# Data: outward shift of the neighbours, defect formation energy and density of states near the Fermi level of point defects in crystals that contain cobalt

The table lists outward shift of the neighbours, defect formation energy and density of states near the Fermi level for 8 point defects in crystals that contain cobalt, calculated with r2SCAN in VASP.

| crystal | crystal structure | defect | mean outward shift of neighbours (Å) | defect formation energy (eV) | DOS within 0.4 eV of the Fermi level (states/eV per atom) |
|---|---|---|---|---|---|
| Co3NiSi8 | Pm-3m | Si-on-Co antisite, cell of 24 atoms | 0.13 | 3.1 | 0.2 |
| VAlFeCo | F-43m | Co-on-Fe antisite, cell of 32 atoms | 0.01 | -0.5 | 0.5 |
| Al5Co2 | P6_3/mmc | Al-on-Co antisite (6-fold site), cell of 28 atoms | 0.11 | 4.4 | 0.3 |
| CoNi2Si6 | I4/mmm | Si-on-Co antisite, cell of 36 atoms | 0.12 | 4.3 | 0.2 |
| TaCoW2 | F-43m | Ta vacancy, cell of 31 atoms | -0.02 | 3.7 | 0.6 |
| CoNi | R-3m | Ni-on-Co antisite, cell of 32 atoms | 0.00 | 0.0 | 1.0 |
| Zr4Co7Si6 | Im-3m | Zr vacancy, cell of 33 atoms | -0.08 | 4.1 | 0.4 |
| CaCo2P2 | I4/mmm | Ca vacancy, cell of 24 atoms | 0.00 | 3.3 | 0.5 |

Of the crystals listed, the Si-on-Co antisite in Co3NiSi8 has the largest outward shift of the neighbours and the Zr vacancy in Zr4Co7Si6 the smallest. Density of states near the Fermi level and outward shift of the neighbours tend to move in opposite directions: where density of states near the Fermi level is higher, outward shift of the neighbours is mostly smaller. The Ni-on-Co antisite in CoNi and the Zr vacancy in Zr4Co7Si6 depart from this. The density of states near the Fermi level of the Ni-on-Co antisite in CoNi is higher (1.0 states/eV per atom against 0.4 states/eV per atom), but its outward shift of the neighbours is larger (0.00 Å against -0.08 Å). The defects are neutral. Energies refer to atoms exchanged with the pure elements.